Calculated mean nearest-neighbour distance, band gap and formation energy are given here for 12 crystals that contain zinc. The method is PBEsol, and the program is VASP. No calculation enters the mean atomic mass. It is fixed by the composition.

| crystal | structure | mean nearest-neighbour distance (Å) | mean atomic mass (u) | band gap (eV) | formation energy (eV/atom) |
|---|---|---|---|---|---|
| MnZnCdTe3 | Imm2 | 2.687 | 103 | 0.3 | -0.22 |
| ZnCd3 | Immm | 2.796 | 101 | 0.0 | 0.05 |
| CaZnTe2 | R-3m | 2.941 | 90 | 0.3 | -0.81 |
| Zn2Hg2P2BrCl | P3m1 | 2.445 | 89 | 0.0 | -0.29 |
| Zn6Ni5Au | Pmmm | 2.511 | 74 | 0.0 | -0.25 |
| Zn13Fe | C2/m | 2.527 | 65 | 0.0 | -0.04 |
| Rb2ZnCoCl6 | P-3m1 | 2.621 | 51 | 0.0 | -1.34 |
| ZnCo2C | Heusler | 2.303 | 49 | 0.0 | 0.86 |
| Zn3CdO4 | P3m1 | 1.988 | 47 | 0.0 | -1.34 |
| MgZn | Amm2 | 2.682 | 45 | 0.0 | -0.04 |
| ZnGeO2 | Pm | 1.907 | 43 | 1.7 | -1.22 |
| ZnS3 | P-4m2 | 2.338 | 40 | 0.0 | -0.09 |

The mean nearest-neighbour distance ranges from 1.907 Å for ZnGeO2 to 2.941 Å for CaZnTe2. In most pairs of crystals, the one with the larger mean nearest-neighbour distance also has the higher mean atomic mass. Compare MgZn with Zn2Hg2P2BrCl. The mean nearest-neighbour distance of MgZn is larger: 2.682 Å against 2.445 Å. The mean atomic mass of MgZn is lower: 45 u against 89 u. The tendency also fails for CaZnTe2 and MnZnCdTe3. CaZnTe2 has the larger mean nearest-neighbour distance, with 2.941 Å compared with 2.687 Å. Its mean atomic mass of 90 u is nonetheless lower than the value of 103 u for MnZnCdTe3. For MnZnCdTe3 the mean nearest-neighbour distance is 2.687 Å, close to the 2.682 Å of MgZn. The mean atomic mass of MnZnCdTe3, 103 u, differs clearly from the 45 u of MgZn. Not every crystal listed here is known to be makeable. Some exist only as calculated structures.